A table of mean nearest-neighbour distances for crystals that contain palladium

For 8 crystals that contain palladium, the mean nearest-neighbour distances were calculated with PBE, using CP2K 2026.2. The results are gathered in the table below. We should keep in mind that the mean atomic mass is taken from the formula. It is not a calculated result.

| crystal | mean atomic mass (u) | mean nearest-neighbour distance (Å) |
|---|---|---|
| Pd3Pt (Cu3Au type) | 128.59 | 2.7970 |
| Cs2Pd3Se4 (Fmmm) | 100.11 | 2.7923 |
| Na2PdI6 (I4/mmm) | 101.53 | 3.0101 |
| ZnNiAuPd (F-43m) | 106.87 | 2.6588 |
| Ni3PdSi2Ge2 (Pm) | 60.49 | 2.3510 |
| PdBi (Cmc2_1) | 157.70 | 2.9164 |
| Ni2Pd3PtSi3 (Amm2) | 79.55 | 2.3871 |
| Cs2PdCl4 (P4/mmm) | 73.43 | 2.7141 |

Among the crystals in the table, Na2PdI6 has the largest mean nearest-neighbour distance (3.0101 Å), and Ni3PdSi2Ge2 has the smallest mean nearest-neighbour distance (2.3510 Å). There is a tendency in the table for the mean nearest-neighbour distance to be larger where the mean atomic mass is higher. We should not read too much into this tendency. For Pd3Pt the mean atomic mass is 128.59 u and for Na2PdI6 it is 101.53 u, so Pd3Pt has the higher mean atomic mass. Its mean nearest-neighbour distance, however, is smaller, at 2.7970 Å against 3.0101 Å.